For this exercise we take 7 films that contain lithium and tabulate their electron affinity, ionisation energy and band gap, values that were calculated with PBEsol using Quantum ESPRESSO 7.5. The crystal structures used here had been relaxed beforehand with another method, PBE.

```
crystal	crystal structure	film	electron affinity (eV)	ionisation energy (eV)	band gap (eV)
LiNO2(010)	Imm2	12.9 Å	5.14	7.0	1.860
Li2O(111)	antifluorite	5.3 Å	1.08	4.0	2.907
LiSbSe2(010)	Cm	11.4 Å	4.41	5.0	0.617
Li2S(111)	antifluorite	13.2 Å	1.16	4.7	3.508
Li2ZnCdP2(11-20)	R3m	4.2 Å	2.84	4.2	1.406
LiAgF2(110)	I-42d	9.2 Å	4.48	6.3	1.777
Li3LaSeC(11-20)	P3m1	8.1 Å	2.15	3.3	1.127
```

- The ionisation energy ranges from 3.3 eV for Li3LaSeC(11-20) up to 7.0 eV for LiNO2(010).
- The electron affinity and the ionisation energy tend to rise together: where the electron affinity is larger, the ionisation energy is usually higher too.
- One exception is Li2ZnCdP2(11-20) compared with Li2S(111). Its electron affinity of 2.84 eV exceeds the 1.16 eV of Li2S(111), while its ionisation energy of 4.2 eV is lower than the 4.7 eV of Li2S(111).